Computed values of shear modulus and density for crystals that contain carbon

For 8 crystals that contain carbon, the shear modulus and density were calculated with SevenNet-0, using SevenNet 0.13.0. The results are given in the table below.

```
crystal     structure  shear modulus (GPa)  density (g/cm³)
Si3CO8             C2                   48              2.5
KLaC2O6        Pmn2_1                   20              3.5
Sc2Al2GeC2        R3m                   16              3.5
Zr4CN            P2/c                   49              6.3
Nb4CN3           Pmmm                   69              7.9
HfNbMoC         P-6m2                   41             10.0
TaNbC            P3m1                   66             11.2
Ta2NbC3        I4/mmm                  133             12.0
```

Crystals with a higher shear modulus tend to have a higher density as well. An exception is found in Zr4CN and HfNbMoC: although the shear modulus of Zr4CN is higher (49 GPa against 41 GPa), its density is lower than that of HfNbMoC (6.3 g/cm³ against 10.0 g/cm³). The shear modulus ranges from 16 GPa for Sc2Al2GeC2 to 133 GPa for Ta2NbC3. The mean shear modulus is 77 GPa for the 4 crystals that contain niobium and 33 GPa for the others.

These calculations say nothing about whether each crystal can be made. Some of them exist only on paper.